# On the volume per atom and density of crystals of two elements

The table below lists the volume per atom and density of 13 crystals of two elements, which I calculated with PBE in VASP 6.6.1. The column with the mean atomic mass needs no calculation, since the formula already fixes it. PBE usually gives volumes slightly larger than measured, and so densities slightly too low.

```
crystal             mean atomic mass (u)  volume per atom (Å³)  density (g/cm³)
Mg2Br3 (P1)                        57.66                  31.0              3.1
LiCl (Pmmm)                        21.20                  35.5              1.0
CaC (P4/mmm)                       26.04                  15.1              2.9
Rh3Te (Cu3Au type)                109.08                  15.6             11.6
KTi (CsCl type)                    43.48                  32.1              2.2
Na2Os (P6/mmm)                     78.74                  19.1              6.8
Cu2H3 (P1)                         26.02                   7.5              5.7
AlC2 (P4/mmm)                      17.00                   8.4              3.3
ZrO2 (Pbcm)                        41.07                  11.4              6.0
Y3B2 (P6/mmm)                      57.67                  21.4              4.5
SiO2 (R32)                         20.03                  16.4              2.0
Co3W2 (P6_3/mmc)                  108.90                  13.2             13.6
Si15Ge (F-43m)                     30.87                  20.6              2.5
```

Where the mean atomic mass is higher, the density is mostly higher as well. I would point to KTi and Cu2H3 as a case that goes against this. Although KTi has the higher mean atomic mass (43.48 u, compared with 26.02 u), its density (2.2 g/cm³) is lower than that of Cu2H3 (5.7 g/cm³).

For KTi the mean atomic mass is larger than for Cu2H3, yet the density is lower. I attribute this to the larger volume per atom of KTi: 32.1 Å³, compared with 7.5 Å³. The density ranges from 1.0 g/cm³ for LiCl up to 13.6 g/cm³ for Co3W2.